### Poisson's ratio, Young's modulus, mean nearest-neighbour distance and formation energy of crystals that contain arsenic

The table below lists the Poisson's ratio, Young's modulus, mean nearest-neighbour distance and formation energy of 11 crystals that contain arsenic, all calculated with LDA in VASP.

| crystal | structure | Poisson's ratio | Young's modulus (GPa) | mean nearest-neighbour distance (Å) | formation energy (eV/atom) |
|---|---|---|---|---|---|
| Al2BiAs | P3m1 | 0.2918 | 70.4 | 2.5412 | -0.1261 |
| AlGaIn2Sb2As2 | Pmm2 | 0.2881 | 72.3 | 2.5576 | -0.1608 |
| Al2In2SbAs3 | Amm2 | 0.2889 | 78.0 | 2.5273 | -0.2476 |
| Al2In2SbAs3 | Pm | 0.2840 | 80.7 | 2.5203 | -0.2551 |
| In3AsP2 | P6_3mc | 0.2971 | 81.5 | 2.5425 | -0.2001 |
| In3AsP2 | I-4m2 | 0.2950 | 82.5 | 2.5455 | -0.2092 |
| Y4AsPS3 | P-6m2 | 0.3046 | 88.2 | 2.6880 | -1.7073 |
| Al5SbAs2P2 | I-4m2 | 0.2756 | 101.9 | 2.4267 | -0.4195 |
| Al3Ga3As5P | P3m1 | 0.2595 | 111.8 | 2.4138 | -0.4085 |
| Al3AsP2 | I-4m2 | 0.2748 | 114.4 | 2.3765 | -0.5539 |
| AlGa4As3P2 | R3m | 0.2515 | 120.4 | 2.3828 | -0.3782 |

If you plot the Young's modulus against the formation energy, most points follow a falling trend, so a higher formation energy usually means a lower Young's modulus. Contrary to this tendency, AlGa4As3P2 has a higher formation energy than Y4AsPS3 (-0.3782 eV/atom against -1.7073 eV/atom), while its Young's modulus is higher (120.4 GPa against 88.2 GPa). You will find one more exception when you look at In3AsP2 (P6_3mc) and Al2In2SbAs3 (Amm2): the formation energy of In3AsP2 (P6_3mc) is higher, -0.2001 eV/atom against -0.2476 eV/atom, while its Young's modulus is still higher, 81.5 GPa compared with 78.0 GPa. The Young's modulus ranges from 70.4 GPa for Al2BiAs up to 120.4 GPa for AlGa4As3P2. For the 7 crystals in the table that contain phosphorus, the Young's modulus averages 100.1 GPa. The other crystals have a mean Young's modulus of 75.3 GPa.